**Calculated density and band gap for crystals that contain magnesium**

For 10 crystals that contain magnesium we calculated the density and band gap with WC in SIESTA, and the table collects the results. The column with the mean atomic mass needs no calculation at all. You can read it off the formula.

| crystal | density (g/cm³) | band gap (eV) | mean atomic mass (u) |
|---|---|---|---|
| Y3Mg2Tl (P-3m1) | 5.473 | 0.0 | 87 |
| MgZn2Se3 (I-4m2) | 4.490 | 1.7 | 65 |
| MgCd3O4 (Pm) | 5.804 | 0.3 | 53 |
| Mg3ZnO4 (R-3m) | 4.395 | 3.3 | 25 |
| Mg2ZrHfO6 (P4/mmm) | 5.122 | 0.8 | 41 |
| MgZr (CsCl type) | 4.508 | 0.0 | 58 |
| MgZn2CdTe3Se (Pm) | 5.092 | 1.0 | 91 |
| Mg3ZnO4 (Pm-3m) | 4.380 | 2.3 | 25 |
| MgO (P4_2/mnm) | 2.633 | 3.2 | 20 |
| Mg3Au (P-6m2) | 5.486 | 0.0 | 67 |

In general, a larger band gap comes with a lower density in this table, with some exceptions. MgCd3O4 and Y3Mg2Tl go against the trend. MgCd3O4 has the larger band gap of the two (0.3 eV versus 0.0 eV), but its density of 5.804 g/cm³ is higher than the 5.473 g/cm³ we get for Y3Mg2Tl. Of all the crystals here, MgCd3O4 has the highest density, at 5.804 g/cm³, and MgO has the lowest, at 2.633 g/cm³.